**Band gap, mean nearest-neighbour distance and density of crystals of space group I-42d**

For 11 crystals of space group I-42d, the table gives band gap, mean nearest-neighbour distance and density as calculated with PBEsol+D3 in SIESTA. The formula alone fixes the mean atomic mass, so it is not a result of the calculations.

| crystal | band gap (eV) | mean atomic mass (u) | mean nearest-neighbour distance (Å) | density (g/cm³) |
|---|---|---|---|---|
| LiGaTe2 | 1.79 | 83 | 2.64 | 4.817 |
| GaCuTe2 | 0.48 | 97 | 2.56 | 6.087 |
| MgGeP2 | 1.34 | 40 | 2.38 | 3.010 |
| AlCuSe2 | 1.27 | 62 | 2.39 | 4.892 |
| GeS2 | 1.80 | 46 | 2.26 | 3.421 |
| GaAgTe2 | 0.39 | 108 | 2.65 | 6.134 |
| AlAgO2 | 0.66 | 42 | 1.92 | 5.580 |
| InCuSe2 | 0.00 | 84 | 2.44 | 5.864 |
| ZnSnP2 | 1.00 | 62 | 2.39 | 4.623 |
| MgCdTe2 | 1.70 | 98 | 2.78 | 4.872 |
| CdSiAs2 | 0.77 | 73 | 2.43 | 5.112 |

Crystals with a higher mean atomic mass mostly have a larger mean nearest-neighbour distance as well. GaCuTe2 and LiGaTe2 run against this: GaCuTe2 has the higher mean atomic mass (97 u against 83 u), yet its mean nearest-neighbour distance is smaller (2.56 Å against 2.64 Å).